### Data set: crystals of space group Immm and their band gaps

The band gaps of 10 crystals of space group Immm are given below. These values come from calculations with LAK in VASP. The geometries used here come from an earlier relaxation with PBE. The calculations do not produce the mean atomic mass. That value is fixed by the composition of each crystal.

| crystal | band gap (eV) | mean atomic mass (u) |
|---|---|---|
| Sc2AlN3 | 1.2 | 26.49 |
| TiGe3O8 | 2.3 | 32.81 |
| Sc2GaN3 | 1.5 | 33.61 |
| Sc2InN3 | 1.8 | 41.13 |
| LuSc2N3 | 0.5 | 51.15 |
| Zr3C2N | 0.0 | 51.95 |
| ZrNb2N3 | 0.0 | 53.18 |
| TaNb2C3 | 0.0 | 67.13 |
| Ni2Pd | 0.0 | 74.60 |
| TaNb2P3 | 0.0 | 76.61 |

Compare any two crystals in the table. In most cases, the one with the larger band gap has the lower mean atomic mass. An exception to the trend: Sc2InN3 has a larger band gap than Sc2AlN3 (1.8 eV against 1.2 eV), but a higher mean atomic mass (41.13 u against 26.49 u).